We ran WC calculations in Quantum ESPRESSO for 10 crystals of the WC type. The table gives the resulting Fermi velocity, lattice parameter c and mean nearest-neighbour distance for each of them.

\begin{tabular}{lrrr}
\hline
crystal & mean Fermi velocity (×10⁵ m/s) & c (Å) & mean nearest-neighbour distance (Å) \\
\hline
HfV & 2.270 & 4.42 & 2.8310 \\
LuHf & 2.825 & 5.15 & 3.1965 \\
MgHf & 3.719 & 5.43 & 3.0107 \\
MoSb & 5.197 & 3.58 & 2.7169 \\
MoC & 5.635 & 2.81 & 2.1848 \\
PtMo & 5.685 & 4.49 & 2.7608 \\
MoP & 6.242 & 3.18 & 2.4468 \\
MoN & 6.378 & 2.83 & 2.1709 \\
WP & 6.813 & 3.20 & 2.4528 \\
WN & 7.143 & 2.89 & 2.1896 \\
\hline
\end{tabular}

In most cases, the crystal with the larger mean nearest-neighbour distance also has the larger lattice parameter c. HfV and PtMo go against this tendency. With a mean nearest-neighbour distance of 2.8310 Å, HfV is above PtMo (2.7608 Å), while the lattice parameter c of HfV, 4.42 Å, is smaller than that of PtMo, 4.49 Å.